For 8 crystals of space group P6_3/mmc that contain oxygen, the Young's modulus and elastic constant C11 given below were calculated with MACE-MPA-0, using MACE.

| crystal | Young's modulus (GPa) | C11 (GPa) |
|---|---|---|
| PbBiO2 | 72 | 84.6 |
| AlInCd2O5 | 93 | 168.5 |
| CuScO2 | 111 | 212.1 |
| Mg2In2O5 | 113 | 192.4 |
| Zn4AlInO7 | 135 | 210.8 |
| Mg2AlInO5 | 148 | 217.6 |
| AlInO3 | 226 | 271.9 |
| NaTaO2 | 265 | 356.1 |

In general, the Young's modulus is higher where the elastic constant C11 is higher. CuScO2 departs from this tendency: its elastic constant C11 is higher than that of Mg2In2O5 (212.1 GPa against 192.4 GPa), yet its Young's modulus is lower (111 GPa against 113 GPa).

Some of the crystals considered exist only on paper, and calculations of this type do not show whether all of them can be produced.